The table lists band gap, electron affinity and mean nearest-neighbour distance for 12 films that contain tellurium. All values were calculated with PBEsol in VASP 6.6.1.

| crystal | crystal structure | film | band gap (eV) | electron affinity (eV) | mean nearest-neighbour distance (Å) |
|---|---|---|---|---|---|
| Cd2Hg3Te4Se(100) | Imm2 | 9.1 Å | 0.858 | 4.254 | 2.7087 |
| HgZnTe2(11-20) | R3m | 6.7 Å | 1.074 | 4.003 | 2.6432 |
| GaIn3Te4(100) | I-42m | 4.1 Å | 0.466 | 4.424 | 2.8709 |
| SnPbTeSe(100) | P4/nmm | 8.8 Å | 0.462 | 3.921 | 2.8970 |
| Pb3TeSe2(001) | Immm | 19.8 Å | 0.184 | 4.248 | 2.9845 |
| Mg2HgTe2Se(100) | Imm2 | 4.5 Å | 1.852 | 3.733 | 2.6505 |
| TeO2(100) | P4_32_12 | 9.6 Å | 2.665 | 3.028 | 1.8976 |
| SnPb2Te2Se(10-10) | P-3m1 | 7.7 Å | 0.550 | 4.250 | 2.9317 |
| Cd5Te4S(11-20) | R3m | 6.8 Å | 1.491 | 3.881 | 2.6851 |
| Hg3Te2Se(100) | I-4m2 | 9.1 Å | 0.482 | 4.493 | 2.6929 |
| Bi2Sb2Te3Se3(010) | C2/m | 6.3 Å | 0.151 | 4.658 | 2.7394 |
| ZnCdTeSe(11-20) | P3m1 | 4.3 Å | 2.437 | 3.338 | 2.4792 |

Of all entries, Bi2Sb2Te3Se3(010) has the largest electron affinity (4.658 eV) and TeO2(100) the smallest (3.028 eV). On the whole, electron affinity runs against band gap: where the band gap is larger, the electron affinity tends to be smaller. The trend does not hold for Cd2Hg3Te4Se(100) and SnPbTeSe(100). Although the band gap of Cd2Hg3Te4Se(100) is larger (0.858 eV versus 0.462 eV), its electron affinity is larger (4.254 eV versus 3.921 eV).